Table of band gap, ionisation energy and electron affinity: sheets that contain oxygen

For 8 sheets that contain oxygen, band gap, ionisation energy and electron affinity were calculated with LDA, using GPAW. The table gives the results. The crystal structures were relaxed beforehand with rev-vdW-DF2.

| crystal | form | band gap (eV) | ionisation energy (eV) | electron affinity (eV) |
|---|---|---|---|---|
| WO2 | parallel, O over a hollow | 1.17 | 6.51 | 5.343 |
| BiIO | single layer | 1.42 | 6.50 | 5.075 |
| MoO3 | 3 layers | 1.48 | 8.56 | 7.081 |
| TiGeO3 | single layer | 1.80 | 5.93 | 4.132 |
| MgPbO2 | 4 layers | 1.93 | 4.57 | 2.642 |
| SnO | 2 layers | 2.04 | 5.44 | 3.403 |
| HfSnO3 | 2 layers | 2.53 | 5.20 | 2.667 |
| PbHClO | single layer | 3.21 | 6.00 | 2.785 |

Crystals with a larger band gap mostly have a smaller electron affinity. The tendency does not always hold. For PbHClO, the band gap is larger than for MgPbO2 (3.21 eV against 1.93 eV), and still its electron affinity is larger (2.785 eV against 2.642 eV).